The table lists band gaps for 8 crystals of space group Pm-3m that contain hydrogen, calculated with PBEsol in FLEUR. Mean atomic mass: obtained from the formula, not computed.

```
crystal  band gap (eV)  mean atomic mass (u)
AlFe3H           0.000                 39.11
Cs3RbH4          1.604                 61.03
CsRb3H4          2.250                 49.17
Na4H3I           2.850                 27.74
Na4HI3           2.912                 59.21
Na4H3F           3.652                 14.25
Li4H3Cl          3.882                  8.28
Li4HCl3          4.684                 16.89
```

Crystals with a higher mean atomic mass tend to have a smaller band gap. An exception is Na4HI3: its mean atomic mass is higher than that of AlFe3H (59.21 u against 39.11 u), but its band gap is larger (2.912 eV against 0.000 eV). AlFe3H has the smallest band gap in the table, at 0.000 eV. The largest band gap, 4.684 eV, is found for Li4HCl3.